Values of formation energy and volume per atom for a set of crystals that contain tellurium

All values in the table come from PBE calculations in VASP, and they cover the formation energy and volume per atom of 9 crystals that contain tellurium.

| crystal | formation energy (eV/atom) | volume per atom (Å³) |
|---|---|---|
| NiPdTeS (P3m1) | -0.1858 | 17.795 |
| ReMoTe2S2 (Imm2) | -0.4762 | 22.395 |
| SiTe2 (I-42d) | -0.0452 | 35.429 |
| TaTeS (F-43m) | -0.6527 | 25.041 |
| Fe6TeSe5 (R32) | -0.1516 | 17.671 |
| KNa2Te3 (P-62m) | -0.7291 | 36.409 |
| W2SiGeTe8 (Pmmm) | 0.2954 | 29.181 |
| GeBiSbTe4 (P2/m) | 0.0052 | 31.384 |
| CdSnTeSe (Cm) | -0.3617 | 29.315 |

Looking at volume per atom, KNa2Te3 comes out highest at 36.409 Å³ and Fe6TeSe5 lowest at 17.671 Å³. No clear link shows up between the volume per atom and the formation energy in this set. Although W2SiGeTe8 and CdSnTeSe are nearly matched in volume per atom (29.181 Å³ and 29.315 Å³), their formation energy is quite different, 0.2954 eV/atom for W2SiGeTe8 and -0.3617 eV/atom for CdSnTeSe. The 3 crystals that contain sulfur have a mean volume per atom of 21.744 Å³, and the others one of 29.898 Å³.